Elastic constant C13 and elastic constant C33 of crystals of four elements

Below, 11 crystals of four elements with their elastic constant C13 and elastic constant C33, each value calculated at the PET-OMat-S level in UPET.

| crystal | structure | C13 (GPa) | C33 (GPa) |
|---|---|---|---|
| KMnRuAs2 | I-4m2 | 29.70 | 47.46 |
| CaAlSbS | R3m | 25.04 | 67.70 |
| Ca2SnPI3 | P4/mmm | 13.99 | 69.67 |
| CuAgIrRu | P4mm | 130.99 | 208.93 |
| MnIn2FeO6 | P-6m2 | 107.54 | 249.19 |
| La3ScAl2O9 | P4/mmm | 104.70 | 331.49 |
| TiVCrN3 | P-3m1 | 183.59 | 360.57 |
| TiCrWN3 | P-3m1 | 237.27 | 375.09 |
| HfVSiC | P4/mmm | 51.53 | 454.05 |
| TaNb2V3N6 | P-6 | 168.71 | 604.09 |
| Cr4WMo3N8 | P-3m1 | 219.82 | 654.71 |

Crystals with a higher elastic constant C33 tend to have a higher elastic constant C13 as well, though not without exceptions. Compare HfVSiC with CuAgIrRu: elastic constant C33 454.05 GPa against 208.93 GPa, so HfVSiC has the higher elastic constant C33. Its elastic constant C13, 51.53 GPa, is still lower than the 130.99 GPa of CuAgIrRu. Of all entries, Cr4WMo3N8 has the highest elastic constant C33, at 654.71 GPa. KMnRuAs2 has the lowest, at 47.46 GPa. Whether every crystal listed can be made is not something these calculations tell you. Some are known only as calculated structures.